# Screening results: electron affinity, ionisation energy and minimum direct gap for single layers

For this screening we calculated the electron affinity, ionisation energy and minimum direct gap of 8 single layers using PBE as implemented in VASP, and the results are collected in the table. All calculations start from structures relaxed earlier with PBE+D3(BJ).

```
crystal    electron affinity (eV)  ionisation energy (eV)  minimum direct gap (eV)
Hg6Si2O7                    3.459                   5.647                    2.279
ZnCdCl4                     3.740                   7.838                    4.098
Ga3Se2S                     3.803                   5.954                    2.262
NbS2Cl2                     3.974                   5.612                    1.639
WMoS4                       3.977                   5.773                    1.796
PtSnSe4                     4.468                   5.891                    1.442
ZrHfSe4                     5.092                   5.484                    0.414
ZrSnN2Cl2                   5.652                   7.051                    1.641
```

The minimum direct gap and the electron affinity pull in opposite directions. A larger minimum direct gap usually means a smaller electron affinity. An exception to this trend shows up with ZrSnN2Cl2 and PtSnSe4. Although ZrSnN2Cl2 has the larger minimum direct gap of the two (1.641 eV against 1.442 eV), its electron affinity is larger, at 5.652 eV against 4.468 eV. Splitting the table helps here: crystals that contain selenium (3 of them) average 1.373 eV in minimum direct gap, the remaining ones 2.291 eV.